Table of calculated density and mean nearest-neighbour distance: crystals that contain cobalt

This table gives calculated values, not measured ones: the density and mean nearest-neighbour distance of 10 crystals that contain cobalt, obtained with SevenNet-0 in SevenNet. The mean atomic mass column derives from the formula of each crystal, not from the calculations.

```
crystal       structure  mean atomic mass (u)  density (g/cm³)  mean nearest-neighbour distance (Å)
CoSi               Pnma                 43.51             6.13                               2.3096
Ti2Al5CoCuIr         Pm                 54.53             6.35                               2.5328
CoNi3Si4             R3                 43.42             6.38                               2.3336
Ce2ZrCoO6         Fm-3m                 52.64             6.73                               2.1481
CoGe2              Cmce                 68.06             7.70                               2.4635
Fe2Co2Ni           C2/m                 57.65             8.60                               2.4783
Fe2CoNi              Cm                 57.33             8.64                               2.4436
Co5Cu3             Fmm2                 60.66             8.86                               2.4937
CoNiCuRh             Cm                 71.02             9.75                               2.4919
Co2Ir              P3m1                103.36            13.92                               2.5144
```

Ranking the crystals by density and by mean atomic mass gives broadly similar orders, with a higher density usually meaning a higher mean atomic mass. The tendency does not hold between Fe2CoNi and CoGe2: the density is 8.64 g/cm³ for Fe2CoNi and 7.70 g/cm³ for CoGe2, but the mean atomic mass is 57.33 u for Fe2CoNi and 68.06 u for CoGe2, so Fe2CoNi has the lower mean atomic mass. Density equals the mean atomic mass over the volume per atom. For CoGe2 the volume per atom is 14.7 Å³, for Fe2CoNi it is 11.0 Å³, and this gap is large enough that CoGe2 ends up less dense despite its heavier atoms.